## Point defects in crystals that contain carbon: substitution energy, gap between filled and empty levels, maximum atomic spin moment and change in volume per atom

For 10 point defects in crystals that contain carbon, the table gives the substitution energy, gap between filled and empty levels, maximum atomic spin moment and change in volume per atom obtained from r2SCAN calculations in the unnamed plane-wave code.

| crystal | crystal structure | defect | substitution energy (eV) | gap between filled and empty levels (eV) | max. spin moment of an atom (μB) | change in volume (%) |
|---|---|---|---|---|---|---|
| In2CS | P3m1 | Ti-doped, +1% biaxial strain in the (0001) plane, cell of 36 atoms | -1.06 | 0.0 | 0.5 | -0.76 |
| HfSiC2 | Cm | Nb-doped, −1.5% biaxial strain in the (11-20) plane, cell of 32 atoms | 0.72 | 0.0 | 0.1 | -0.54 |
| TiSiC2 | Cm | P-doped, cell of 40 atoms | 1.55 | 0.3 | 0.1 | 2.77 |
| NiCN2 | Cmcm | P-doped, cell of 32 atoms | 2.11 | 0.9 | 1.5 | 4.11 |
| SiC | P6_3mc | Cr-doped, cell of 48 atoms | 2.43 | 1.4 | 1.8 | 0.60 |
| MnCN2 | R-3m | As-doped, cell of 32 atoms | 3.42 | 1.4 | 4.4 | 5.35 |
| Y2C3N6 | C2/m | Ga-doped, cell of 33 atoms | 3.58 | 0.4 | 0.3 | 2.15 |
| ZnCN2 | I-42d | Ga-doped, cell of 32 atoms | 3.70 | 0.7 | 0.6 | 0.57 |
| MgCN2 | R-3m | In-doped, cell of 64 atoms | 4.43 | 0.4 | 0.3 | 1.90 |
| CN | Pnnm | As-doped, cell of 32 atoms | 7.25 | 1.0 | 0.2 | 8.36 |

Where the maximum atomic spin moment is larger, the gap between filled and empty levels is usually larger too. The tendency does not hold for Ti-doped In2CS and As-doped CN. Of the two, Ti-doped In2CS has the larger maximum atomic spin moment (0.5 μB against 0.2 μB), while its gap between filled and empty levels is smaller: 0.0 eV against 1.0 eV. For the defects, which are neutral, the energies assume that atoms are exchanged with the pure elements.